### Results for crystals that contain caesium: band gaps

The following table summarises band gaps for 6 crystals that contain caesium. The values were computed in GPAW 26.7.0 at the r2SCAN+D3(BJ) level. Relaxation of the structures had been carried out beforehand with r2SCAN. The mean atomic mass is not a result of the calculations but follows from the formula.

| crystal | structure | mean atomic mass (u) | band gap (eV) |
|---|---|---|---|
| Cs3AuGe4 | Pmmn | 110.78 | 1.1 |
| Cs2S3 | Cmc2_1 | 72.40 | 1.7 |
| CsPbI3 | cubic perovskite | 144.16 | 1.7 |
| CsHgAs3O6 | R3 | 59.48 | 2.0 |
| CsH | CsCl type | 66.96 | 3.2 |
| Cs2LiInCl6 | R-3m | 60.03 | 4.0 |

The band gap and the mean atomic mass tend to move in opposite directions, a larger band gap usually being accompanied by a lower mean atomic mass. The tendency does not hold for CsPbI3 compared with Cs3AuGe4. With band gap values of 1.7 eV and 1.1 eV, their mean atomic masses are 144.16 u and 110.78 u, so the mean atomic mass of CsPbI3 is higher. The largest band gap in the table is found for Cs2LiInCl6 (4.0 eV), the smallest for Cs3AuGe4 (1.1 eV).